Maximum atomic spin moment and minimum optical phonon frequency for a set of crystals of space group P3m1

We calculated the maximum atomic spin moment and minimum optical phonon frequency of 6 crystals of space group P3m1 with PBEsol in VASP, and the table summarizes the results.

| crystal | max. spin moment of an atom (μB) | min. optical phonon at Γ (cm⁻¹) |
|---|---|---|
| CoNiPt | 1.8 | 92.55 |
| MgCoO2 | 2.5 | 119.09 |
| MnCdS2 | 4.3 | 50.24 |
| CoCu2Ag | 1.7 | 65.75 |
| Cr2SeS | 3.6 | 31.20 |
| TiVCN | 0.3 | 258.68 |

The maximum atomic spin moment and the minimum optical phonon frequency tend to move in opposite directions here: a larger maximum atomic spin moment usually comes with a lower minimum optical phonon frequency. Compare MgCoO2 with CoCu2Ag. Although MgCoO2 has the larger maximum atomic spin moment (2.5 μB versus 1.7 μB), its minimum optical phonon frequency of 119.09 cm⁻¹ is higher than the 65.75 cm⁻¹ of CoCu2Ag. The maximum atomic spin moment is largest for MnCdS2 (4.3 μB) and smallest for TiVCN (0.3 μB).